Below are the outward shift of the neighbours and defect formation energy of 11 point defects in crystals that contain tungsten. These were computed, not measured. We used r2SCAN as run in the unnamed code.

```
crystal,crystal structure,defect,mean outward shift of neighbours (Å),defect formation energy (eV)
HfTi5W2C8,C2/m,"Ti vacancy (site 1 of 3), cell of 31 atoms",0.060,7.11
WMoSi4C6,P3m1,"C vacancy (site 2 of 6), cell of 47 atoms",0.216,2.30
TaWSe4,–,"W vacancy, sheet, cell of 35 atoms",0.032,4.09
W5Ge3,P6_3/mcm,"W-on-Ge antisite, cell of 32 atoms",-0.013,-0.37
WP2,Cmc2_1,"P vacancy (4-fold site), cell of 35 atoms",-0.260,2.75
Ti2NbWO8,Pm,"O vacancy (site 3 of 8), cell of 23 atoms",-0.119,5.88
W7Mo,C2/m,"Mo vacancy, cell of 31 atoms",-0.017,3.55
W2MoN3,R32,"N vacancy, cell of 23 atoms",-0.031,-0.03
Rb2WCl6,Fm-3m,"Rb vacancy, cell of 35 atoms",0.018,3.11
VW2N3,Amm2,"N vacancy (next to 4 V and 2 W), cell of 29 atoms",0.020,1.87
NbW3,P4/mmm,"Nb-on-W antisite (next to 8 W), cell of 32 atoms",0.019,-0.08
```

No clear pattern connected defect formation energy with outward shift of the neighbours among these crystals. The Ti vacancy in HfTi5W2C8 had the highest defect formation energy in the table, 7.11 eV. The W-on-Ge antisite in W5Ge3 had the lowest, -0.37 eV.

The defect energies were for neutral defects, with atoms exchanged with the pure elements.